Minimum direct gaps of crystals of space group Cm: calculated values

The minimum direct gaps of 17 crystals of space group Cm have been calculated with PBE+D3(BJ), using GPAW 26.7.0. The results are collected in the following table. Relaxation of the crystal structures was carried out earlier with PBE. The mean atomic mass is included for reference and follows from the formula rather than from the calculations.

<table>
<tr><th>crystal</th><th>minimum direct gap (eV)</th><th>mean atomic mass (u)</th></tr>
<tr><td>Al2SiGeO7</td><td>3.31</td><td>24.24</td></tr>
<tr><td>SiGeN2O</td><td>3.44</td><td>28.95</td></tr>
<tr><td>Ga2SiGeO7</td><td>2.33</td><td>32.01</td></tr>
<tr><td>Al2GaP3</td><td>1.75</td><td>36.10</td></tr>
<tr><td>AlGa2InO6</td><td>1.74</td><td>37.72</td></tr>
<tr><td>LuAlGa2O6</td><td>2.53</td><td>43.74</td></tr>
<tr><td>Al2GaInP4</td><td>1.59</td><td>45.30</td></tr>
<tr><td>Al3GaAs3P</td><td>1.42</td><td>50.80</td></tr>
<tr><td>Al2GaIn2P5</td><td>1.47</td><td>50.82</td></tr>
<tr><td>Al2Ga2InAs2P3</td><td>1.11</td><td>55.10</td></tr>
<tr><td>AlIn5P6</td><td>0.85</td><td>65.58</td></tr>
<tr><td>Ga6As5P</td><td>0.43</td><td>68.66</td></tr>
<tr><td>Al2Ga5InAs8</td><td>0.22</td><td>69.80</td></tr>
<tr><td>ZnCdSeS</td><td>0.99</td><td>72.21</td></tr>
<tr><td>Ga3SbAsP</td><td>0.15</td><td>72.80</td></tr>
<tr><td>GaSb2AsP2</td><td>0.59</td><td>75.02</td></tr>
<tr><td>Al3GaIn2Sb6</td><td>0.18</td><td>92.57</td></tr>
</table>

A tendency is seen for the mean atomic mass to fall as the minimum direct gap rises: a larger minimum direct gap mostly goes with a lower mean atomic mass. One exception is given by LuAlGa2O6, whose minimum direct gap (2.53 eV) is larger than that of Al2GaP3 (1.75 eV) while its mean atomic mass (43.74 u) is higher than that of Al2GaP3 (36.10 u). A further exception is found for ZnCdSeS and Ga6As5P: the minimum direct gap of ZnCdSeS is larger (0.99 eV against 0.43 eV), yet its mean atomic mass is higher (72.21 u against 68.66 u). For SiGeN2O a minimum direct gap of 3.44 eV was obtained, the largest in the set, and for Ga3SbAsP one of 0.15 eV, the smallest. The 3 crystals that contain germanium have a mean minimum direct gap of 3.03 eV. For the others, the mean is 1.07 eV.